Data set: transverse speed of sound and Poisson's ratio of crystals of space group C2

The table below gives calculated transverse speed of sound and Poisson's ratio for 14 crystals of space group C2, obtained with MACE-MPA-0 as implemented in MACE.

```
crystal,transverse speed of sound (km/s),Poisson's ratio
HfTi4RuC2N4,4.318,0.24
ZrTiSi3Ge,4.076,0.24
SiGeS2O2,2.790,0.24
La3Y3Ta2O14,3.281,0.26
ScGaSi2O7,4.221,0.31
Al5BO,3.541,0.31
ScAlSi2O7,4.676,0.31
ScInSi2O7,3.992,0.31
La3YTa2Nb2O16,2.778,0.32
ZrHf2Si2GeN8,3.150,0.32
LuYSc2Ta4O16,2.787,0.33
TaNb3Ga4O16,3.289,0.33
MgZn3Cd2O6,2.388,0.37
Li3Cu5O4,1.865,0.41
```

The values of transverse speed of sound span from 1.865 km/s (Li3Cu5O4) up to 4.676 km/s (ScAlSi2O7). On the whole, transverse speed of sound and Poisson's ratio move in opposite directions: where the transverse speed of sound is higher, the Poisson's ratio tends to be lower.

The trend does not hold for ScGaSi2O7 and SiGeS2O2. Although ScGaSi2O7 has the higher transverse speed of sound of the two (4.221 km/s versus 2.790 km/s), its Poisson's ratio of 0.31 is higher than that of SiGeS2O2 (0.24). The entries ScAlSi2O7 4.676 km/s, ScGaSi2O7 4.221 km/s, ScInSi2O7 3.992 km/s differ in a single element, taken from successive rows of one group. Going down the group, the transverse speed of sound decreases each time.